## Density of states near the Fermi level, Fermi velocity and transverse speed of sound of crystals that contain cobalt

We report the density of states near the Fermi level, Fermi velocity and transverse speed of sound of 8 crystals that contain cobalt, calculated at the PBEsol level with CP2K 2026.2.

| crystal | structure | DOS within 0.2 eV of the Fermi level (states/eV per atom) | mean Fermi velocity (×10⁵ m/s) | transverse speed of sound (km/s) |
|---|---|---|---|---|
| TiCoSi | half-Heusler | 1.9 | 1.517 | 3.139 |
| CoSe | rock salt | 1.3 | 3.769 | 2.181 |
| TaCoIrRu | Pmmm | 0.9 | 3.879 | 3.181 |
| Co2P | antifluorite | 0.5 | 4.786 | 4.044 |
| NbCoIrRu | Pmmm | 0.9 | 4.029 | 3.440 |
| CoS | rock salt | 1.3 | 3.681 | 2.774 |
| TiCo2Ir | P4/mmm | 1.1 | 3.097 | 3.403 |
| TaCo2Ir | P4/mmm | 0.8 | 3.186 | 3.219 |

- As a general tendency, the transverse speed of sound is lower in crystals whose density of states near the Fermi level is higher.
- An exception appears for TiCoSi and CoSe, where TiCoSi has the higher density of states near the Fermi level (1.9 states/eV per atom against 1.3 states/eV per atom) but a higher transverse speed of sound (3.139 km/s against 2.181 km/s).
- The transverse speed of sound is highest for Co2P (4.044 km/s) and lowest for CoSe (2.181 km/s).